The table below lists the volume per atom and minimum direct gap of 11 crystals of two elements, all calculated with PBE+rVV10L in VASP.

```
crystal    structure  volume per atom (Å³)  minimum direct gap (eV)
Bi2Te3          R-3m                 34.78                    0.273
CaTe       rock salt                 32.07                    2.569
SnS2       CdI2 type                 23.64                    1.818
AlAs     zinc blende                 23.35                    1.795
SiGe     zinc blende                 21.95                    1.364
GaP      zinc blende                 20.61                    1.653
Sn3N4          I-43d                 14.95                    0.280
ZrO2        fluorite                 11.09                    3.726
HfO2        fluorite                 10.80                    3.768
SiC      zinc blende                 10.46                    4.496
BN         NiAs type                  5.42                    5.105
```

There is a general tendency for the minimum direct gap to be smaller in crystals whose volume per atom is larger. This is not without exceptions. CaTe, whose volume per atom of 32.07 Å³ is larger than that of Sn3N4 (14.95 Å³), has a minimum direct gap of 2.569 eV, which is larger than the 0.280 eV of Sn3N4. Of all the crystals in the table, BN shows the largest minimum direct gap (5.105 eV) and Bi2Te3 the smallest (0.273 eV).